Crystals of space group P3m1: band gaps

For 9 crystals of space group P3m1, the band gaps given below were calculated with PBE0, using PySCF. Structural relaxation preceded these calculations and was performed with PBE. The column of mean atomic mass depends only on the formula of each crystal, not on the calculations.

| crystal | band gap (eV) | mean atomic mass (u) |
|---|---|---|
| Hg2TeSe | 0.000 | 151.94 |
| Hg2SeS | 0.000 | 128.05 |
| Cd2TeSe | 1.450 | 107.85 |
| GaAlSb2 | 1.258 | 85.06 |
| SiPbC2 | 2.294 | 64.83 |
| GaAlAs2 | 1.968 | 61.64 |
| Zn2SeS | 2.982 | 60.45 |
| GaAlP2 | 2.915 | 39.66 |
| GaAlN2 | 4.665 | 31.18 |

Along GaAlN2 4.665 eV, GaAlP2 2.915 eV, GaAlAs2 1.968 eV, GaAlSb2 1.258 eV, one element descends its group, and each step lowers the band gap. Crystals with a higher mean atomic mass generally have a smaller band gap. Contrary to this tendency, the band gap of Cd2TeSe (1.450 eV) is larger than that of GaAlSb2 (1.258 eV), even though the mean atomic mass of Cd2TeSe (107.85 u) is higher than that of GaAlSb2 (85.06 u). Averaged over the 4 crystals that contain selenium, the band gap is 1.108 eV. Over the other crystals it is 2.620 eV.